# Table of calculated work function, density of states near the Fermi level and net spin moment per atom for films that contain tin

The table below lists the work function, density of states near the Fermi level and net spin moment per atom of 12 films that contain tin, calculated with PBEsol in GPAW 26.7.0.

```
crystal          crystal structure                     film  work function (eV)  DOS within 0.2 eV of the Fermi level (states/eV per atom)  net moment per atom (μB)
VRh2Sn(100)                 I4/mmm                    4.0 Å               4.654                                                        1.0                      0.00
ZrCo2Sn(110)               Heusler                    6.6 Å               4.150                                                        0.7                      0.05
Tl2NiSnTe4(100)              I-42m                    8.4 Å               4.733                                                        0.8                      0.21
Ti6SnPb(0001)                    –  10 Å, Sn at the surface               4.308                                                        1.3                      0.23
VCo2Sn(110)                Heusler                    8.4 Å               4.581                                                        0.9                      0.23
MnAl2FeSn2(001)              P-4m2                    6.0 Å               4.677                                                        0.8                      0.49
MnCu2Sn(100)                  Ama2                    8.5 Å               4.498                                                        0.7                      0.81
CrSn2(0001)                      –   7 Å, Cr at the surface               4.205                                                        0.7                      1.08
MnRh2Sn(110)               Heusler                    8.8 Å               4.672                                                        0.6                      1.09
FeCoSnO3(001)                    –  13 Å, Sn at the surface               3.950                                                        0.4                      1.17
Mn3Sn2Te5(110)                   –  10 Å, Sn at the surface               3.930                                                        0.6                      1.20
Fe3Sn(0001)                      –   8 Å, Sn at the surface               4.645                                                        0.7                      1.68
```

Crystals with a higher density of states near the Fermi level tend to have a smaller net spin moment per atom, although the relation is not strict. The tendency does not hold for MnAl2FeSn2(001) and ZrCo2Sn(110): with 0.8 states/eV per atom the density of states near the Fermi level of MnAl2FeSn2(001) is higher than the 0.7 states/eV per atom of ZrCo2Sn(110), while the net spin moment per atom of MnAl2FeSn2(001), 0.49 μB, is larger than that of ZrCo2Sn(110), 0.05 μB. The net spin moment per atom ranges from 0.00 μB for VRh2Sn(100) to 1.68 μB for Fe3Sn(0001).